Computed defect formation energy and density of states near the Fermi level of point defects in crystals that contain nickel

The table that follows gives calculated values of defect formation energy and density of states near the Fermi level for 9 point defects in crystals that contain nickel. All calculations were run in VASP 6.6.1 with PBEsol.

```
crystal   crystal structure                               defect  defect formation energy (eV)  DOS within 0.4 eV of the Fermi level (states/eV per atom)
Ni2AsP                 C2/m   As-on-P antisite, cell of 32 atoms                         0.415                                                      0.490
Ni2HN                 P-4m2     O interstitial, cell of 33 atoms                         3.100                                                      0.436
ScNi2           cubic Laves  Sc-on-Ni antisite, cell of 24 atoms                         3.049                                                      0.769
CoNi3Si8               Cmmm     N interstitial, cell of 25 atoms                         1.761                                                      0.200
MnNi2Si             Heusler         Si vacancy, cell of 31 atoms                         3.038                                                      0.689
FeNiB                  Ima2  Ni-on-Fe antisite, cell of 24 atoms                        -0.112                                                      0.781
YAlNi                 P-62m  Ni-on-Al antisite, cell of 27 atoms                         0.855                                                      0.734
Al7Ni                  C2/m  Al-on-Ni antisite, cell of 32 atoms                         0.988                                                      0.412
CoNi2Si6               Immm    Co interstitial, cell of 37 atoms                         0.032                                                      0.205
```

In this set, knowing the density of states near the Fermi level of a crystal says little about its defect formation energy. Averaged over the 3 crystals that contain silicon, the density of states near the Fermi level is 0.365 states/eV per atom, whereas the others average 0.604 states/eV per atom.